Calculated values of surface energy and mean nearest-neighbour distance for 13 films that contain tantalum follow. All runs used PET-OMat-S in UPET.

```
crystal,crystal structure,film,surface energy (J/m²),mean nearest-neighbour distance (Å)
TaW(100),Cmmm,11.2 Å,3.288,2.728
Ta2WMo2(010),Fmmm,9.1 Å,2.665,2.714
TaMo4(0001),R-3m,13.7 Å,2.858,2.641
TaAl2Ni(100),I-4m2,5.7 Å,1.851,2.588
TiTaSiGe(010),Cm,3.6 Å,1.638,2.556
Ta2Ni3(100),P4/nmm,7.8 Å,2.821,2.522
TaAlNiRu(110),P4mm,4.2 Å,1.847,2.503
TaAgS3(110),Cmcm,13.2 Å,0.708,2.454
YTaBe2Si2(11-20),P-3m1,5.6 Å,1.635,2.396
TaTlS3(010),Pnma,5.3 Å,0.273,2.395
Ta2GaC(10-10),P6_3/mmc,10.7 Å,2.718,2.300
Ta4NbC4(001),I4/m,8.9 Å,1.668,2.140
TaVO5(010),P2_1/m,9.3 Å,0.652,1.806
```

- The mean nearest-neighbour distance ranges from 1.806 Å for TaVO5(010) to 2.728 Å for TaW(100).
- The mean nearest-neighbour distance tends to be larger where the surface energy is higher.
- Compare Ta2GaC(10-10) and TiTaSiGe(010): the surface energy is 2.718 J/m² against 1.638 J/m², the mean nearest-neighbour distance 2.300 Å against 2.556 Å, so Ta2GaC(10-10) combines a higher surface energy with a mean nearest-neighbour distance that is smaller.